# The ionisation energy and electron affinity of films that contain gallium

For 12 films that contain gallium, the ionisation energy and electron affinity were computed with LDA in CP2K 2026.2, and the results appear in the table. The atomic positions and cells came from an earlier relaxation with PBEsol.

```
crystal             crystal structure    film  ionisation energy (eV)  electron affinity (eV)
Ga2AsN(11-20)                     R3m   3.6 Å                     5.6                   3.540
Al2Ga2InAs5(11-20)                R3m   4.1 Å                     5.4                   3.766
Ga4InAs5(11-20)                   R3m   4.1 Å                     5.3                   3.775
GaSb(10-10)                  wurtzite   3.7 Å                     5.1                   3.903
KGaF4(100)                      I-4m2   3.7 Å                     8.2                   3.913
AlGaInAs3(010)                   Imm2   8.2 Å                     5.1                   4.117
Ga3AlN4(010)                       Cm   6.3 Å                     6.2                   4.173
Ga5As2P3(11-20)                   R3m   7.8 Å                     5.3                   4.259
GaP(110)                  zinc blende  15.4 Å                     5.4                   4.434
GaInCu2O4(11-20)                P-3m1   6.3 Å                     5.3                   4.825
GaInN2(11-20)                    P3m1  10.1 Å                     5.8                   5.023
Ga4SbAsP2(010)                     Cm   6.0 Å                     5.2                   5.061
```

In this table, the ionisation energy and the electron affinity showed no clear relation to each other. Ga4InAs5(11-20) and Ga4SbAsP2(010) matched closely in ionisation energy, with 5.3 eV and 5.2 eV, while their electron affinities of 3.775 eV and 5.061 eV were clearly apart.